For 7 crystals that contain magnesium, the table gives the elastic constant C11 and elastic constant C12 as calculated with WC. The calculations were run in SIESTA 5.4.2.

| crystal | C11 (GPa) | C12 (GPa) |
|---|---|---|
| MgSnN2 (R-3m) | 374.2 | 84 |
| Mg3ZnO4 (R-3m) | 314.8 | 80 |
| Mg3Sn2As2O2 (I4/mmm) | 135.9 | 67 |
| MgAuF3 (cubic perovskite) | 155.9 | 62 |
| MgS (wurtzite) | 80.5 | 49 |
| MgZn (P4/mmm) | 54.8 | 44 |
| Mg2Ge (antifluorite) | 118.7 | 23 |

Looking at the elastic constant C11 column, MgSnN2 comes out on top with 374.2 GPa and MgZn at the bottom with 54.8 GPa. The elastic constant C11 mostly follows the elastic constant C12, so that a higher elastic constant C12 tends to come with a higher elastic constant C11. This does not hold for Mg3Sn2As2O2 and MgAuF3. Although Mg3Sn2As2O2 has the higher elastic constant C12 of the two (67 GPa against 62 GPa), its elastic constant C11 is lower, at 135.9 GPa against 155.9 GPa.